### Calculated density of states near the Fermi level and maximum atomic spin moment of point defects in crystals that contain aluminium

The table lists the density of states near the Fermi level and maximum atomic spin moment of 11 point defects in crystals that contain aluminium, all calculated with PBE in VASP. The crystal structures had been relaxed with PBEsol before these calculations.

| crystal | crystal structure | defect | DOS within 0.4 eV of the Fermi level (states/eV per atom) | max. spin moment of an atom (μB) |
|---|---|---|---|---|
| Al3CoCu2 | P4/mmm | Cu vacancy, cell of 23 atoms | 0.30 | 0.64 |
| Li3Al2 | R-3m | Fe-doped, +1% biaxial strain in the (0001) plane, cell of 35 atoms | 0.30 | 2.35 |
| Al3CoNiIr | P4mm | Ni vacancy, cell of 23 atoms | 0.37 | 0.47 |
| Ti3Al8W | Amm2 | Mn-doped, cell of 36 atoms | 0.53 | 2.70 |
| Mn3AlIr4 | Im-3m | Ge-doped, cell of 32 atoms | 0.56 | 3.45 |
| YAl8Fe4 | I4/mmm | Fe-on-Al antisite (14-fold site), cell of 26 atoms | 0.62 | 2.42 |
| AlFe3H | Pm-3m | 25% Cd | 0.65 | 2.16 |
| MnAlNi2 | Heusler | 12.5% Cr | 0.72 | 3.27 |
| AlFe3 | Cu3Au type | Fe-on-Al antisite, cell of 32 atoms | 0.83 | 2.48 |
| Al2Co3Ir3 | P-6m2 | 16.7% Ni | 1.20 | 1.22 |
| CeAl2 | cubic Laves | 25% Zr | 1.51 | 0.79 |

The densities of states near the Fermi level did not follow the maximum atomic spin moments in any clear way. The calculated maximum atomic spin moment was largest for Ge-doped Mn3AlIr4 (3.45 μB) and smallest for the Ni vacancy in Al3CoNiIr (0.47 μB).